### Properties of nitrogen interstitials: density of states near the Fermi level and maximum shift of a host atom

For each of 9 nitrogen interstitials, the table records the density of states near the Fermi level and maximum shift of a host atom as calculated with LDA in VASP.

| crystal | crystal structure | defect | DOS within 0.4 eV of the Fermi level (states/eV per atom) | max. shift of a host atom (Å) |
|---|---|---|---|---|
| NbW2C2N | P3m1 | N interstitial, cell of 25 atoms | 0.165 | 0.494 |
| YPt2 | cubic Laves | N interstitial, cell of 25 atoms | 0.566 | 0.421 |
| Mo3Si | Pm-3n | N interstitial, cell of 33 atoms | 0.490 | 0.399 |
| LaSe | rock salt | N interstitial, cell of 33 atoms | 0.498 | 0.338 |
| LiMg2Ga | Heusler | N interstitial, cell of 33 atoms | 0.227 | 0.336 |
| ScBe5 | P6/mmm | N interstitial, cell of 37 atoms | 0.245 | 0.189 |
| Ta2NbAl9 | C2/m | N interstitial, cell of 37 atoms | 0.216 | 0.131 |
| Zr2Zn | I4/mmm | N interstitial, cell of 28 atoms | 0.902 | 0.113 |
| TiTaAl6 | Cmmm | N interstitial, cell of 33 atoms | 0.312 | 0.103 |

In this table the highest density of states near the Fermi level belongs to the N interstitial in Zr2Zn (0.902 states/eV per atom) and the lowest to the N interstitial in NbW2C2N (0.165 states/eV per atom). Within this set, knowing the density of states near the Fermi level of a crystal says little about its maximum shift of a host atom.